A table of mean nearest-neighbour distance, band gap and density for crystals of four elements

For 8 crystals of four elements, the mean nearest-neighbour distance, band gap and density given below were calculated with rSCAN in VASP.

```
crystal      structure  mean nearest-neighbour distance (Å)  band gap (eV)  density (g/cm³)
ZrTi2Si2Ge        Cmmm                                 2.61          0.000              5.4
AlInSbAs          P3m1                                 2.56          0.300              4.9
Al3InSbP3         Pmm2                                 2.45          1.183              3.6
Al4SbAsP2        P-42m                                 2.44          0.876              3.3
HfTi2Ni2Si3         Pm                                 2.38          0.000              6.9
YScInN3           P3m1                                 2.32          1.546              6.3
BaSrZr2O6         Imm2                                 2.20          4.009              5.8
LuNi2B2C        I4/mmm                                 1.84          0.000              8.7
```

No crystal in the table exceeds LuNi2B2C in density, at 8.7 g/cm³, and none falls below Al4SbAsP2, at 3.3 g/cm³. Crystals with a higher density tend to have a smaller mean nearest-neighbour distance. The trend does not hold for ZrTi2Si2Ge relative to Al4SbAsP2. The density is higher for ZrTi2Si2Ge (5.4 g/cm³) than for Al4SbAsP2 (3.3 g/cm³), while the mean nearest-neighbour distance is larger for ZrTi2Si2Ge (2.61 Å) than for Al4SbAsP2 (2.44 Å). Crystals that contain antimony, 3 in number, average 3.9 g/cm³ in density, while the remainder average 6.6 g/cm³.